Calculations with r2SCAN+rVV10 in the unnamed plane-wave code have given us the change in volume per atom and distance to the site's neighbours of 15 arsenic-doped crystals, which are set out in the table below.

```
crystal    crystal structure                      defect  change in volume (%)  mean distance to neighbours (Å)
Bi2TeO2               I4/mmm  As-doped, cell of 25 atoms                -0.827                           3.6984
SnSb4Se7               P-3m1  As-doped, cell of 48 atoms                -0.819                           2.8990
Cd2SeS                P4/nmm  As-doped, cell of 32 atoms                 0.615                           2.7762
GeSn6C5                 P3m1  As-doped, cell of 36 atoms                 3.873                           2.5912
W2TeSe3                 P3m1  As-doped, cell of 24 atoms                -1.203                           2.5437
Al4CdP4Se                R3m  As-doped, cell of 40 atoms                -0.113                           2.5400
MoSeS                  P-6m2  As-doped, cell of 24 atoms                -0.377                           2.5289
Si4GeSn                 P3m1  As-doped, cell of 24 atoms                 0.502                           2.4791
Si                      Ia-3  As-doped, cell of 64 atoms                 0.214                           2.4426
Si2Ge                   P3m1  As-doped, cell of 54 atoms                 0.010                           2.4401
PdSeS                 P2_1/c  As-doped, cell of 24 atoms                -3.988                           2.3912
Cu2SiS3               Cmc2_1  As-doped, cell of 36 atoms                 0.950                           2.3086
GaN                 wurtzite  As-doped, cell of 36 atoms                 1.572                           2.1459
SrTiO3                I4/mcm  As-doped, cell of 40 atoms                -0.848                           1.8440
Ni2SiO4               spinel  As-doped, cell of 56 atoms                 1.462                           1.8300
```

Of all the entries, As-doped GeSn6C5 shows the largest change in volume per atom, namely 3.873 %, and As-doped PdSeS the smallest, namely -3.988 %. Within this set, the change in volume per atom does not follow the distance to the site's neighbours in any recognisable way. Although the distance to the site's neighbours of As-doped GeSn6C5 (2.5912 Å) is very close to that of As-doped W2TeSe3 (2.5437 Å), the two differ clearly in change in volume per atom, with 3.873 % against -1.203 %.